MACE 0.3.16 calculations with MACE-MPA-0 gave the shear modulus and elastic constant C44 of the 7 crystals that contain selenium in the table.

```
crystal      structure  shear modulus (GPa)  C44 (GPa)
Zr2MnCoSe2         R3m                31.84       34.7
Ga2SiSe          I-42d                23.11       28.3
Zr3Hf2Se10        R-3m                43.21       21.6
Cd2SeO           P-4m2                12.08       16.4
Zn6Cd2Se3S5       P3m1                21.76       15.5
Li2VSe2          P-4m2                12.75       11.4
CsTe2Se6          R-3m                 3.93        2.2
```

A higher elastic constant C44 generally goes with a higher shear modulus here, though not in every case. Not every pair fits. Although the elastic constant C44 of Zr2MnCoSe2 is higher than that of Zr3Hf2Se10 (34.7 GPa, 21.6 GPa), its shear modulus, 31.84 GPa, is lower than the 43.21 GPa of Zr3Hf2Se10.